Table of crystals of space group Fm-3m that contain nitrogen with their lattice parameter a and formation energy

For 9 crystals of space group Fm-3m that contain nitrogen, the table gives the lattice parameter a and formation energy that PBE calculations in Quantum ESPRESSO yield.

```
crystal      a (Å)  formation energy (eV/atom)
Fe8CN       7.5864                        0.02
La6AlInN2  10.2432                       -0.82
Sr6BiSbN2  10.4527                       -0.91
Ca6Sb2AsN  10.3180                       -1.03
Mn6FeIrN2   7.4794                       -0.14
Cr6Cu2CN    7.6012                        0.07
Mn6CoIrN2   7.5153                       -0.13
Mn6NiIrN2   7.7244                       -0.16
Li6Br3N     9.0098                       -1.10
```

In most cases, a crystal with a higher formation energy shows a smaller lattice parameter a. The tendency does not hold for Cr6Cu2CN and Mn6FeIrN2. Although Cr6Cu2CN has a higher formation energy (0.07 eV/atom against -0.14 eV/atom), its lattice parameter a is larger than that of Mn6FeIrN2 (7.6012 Å against 7.4794 Å). Sr6BiSbN2 and Li6Br3N also break the tendency: Sr6BiSbN2 has the higher formation energy, -0.91 eV/atom against -1.10 eV/atom, but its lattice parameter a of 10.4527 Å is larger than the 9.0098 Å of Li6Br3N. The 3 crystals that contain iridium have a mean formation energy of -0.14 eV/atom, the others a mean of -0.63 eV/atom. The formation energy ranges from -1.10 eV/atom for Li6Br3N to 0.07 eV/atom for Cr6Cu2CN. Some of these crystals exist only on paper, and calculations like these cannot show whether all of them can be made.